# Computed density of states near the Fermi level and lattice parameter a for crystals of the NiAs type

Calculations with rev-vdW-DF2, run in VASP 6.6.1, provide the density of states near the Fermi level and lattice parameter a of the 14 crystals of the NiAs type below.

| crystal | DOS within 0.2 eV of the Fermi level (states/eV per atom) | a (Å) |
|---|---|---|
| FeTe | 0.91 | 4.069 |
| SiC | 0.12 | 2.868 |
| AsS | 0.48 | 3.471 |
| ScS | 0.60 | 3.590 |
| ZrN | 0.27 | 3.180 |
| CuTe | 0.49 | 4.226 |
| PaN | 1.07 | 3.404 |
| ZnCu | 0.31 | 2.667 |
| GaTe | 0.29 | 4.088 |
| FeS | 1.01 | 3.320 |
| BS | 0.19 | 3.043 |
| TaN | 0.16 | 2.958 |
| GeS | 0.13 | 3.734 |
| SnTe | 0.16 | 4.382 |

Knowing the lattice parameter a of a crystal here says little about its density of states near the Fermi level. The 4 crystals that contain tellurium have a mean lattice parameter a of 4.191 Å, the others a mean of 3.224 Å.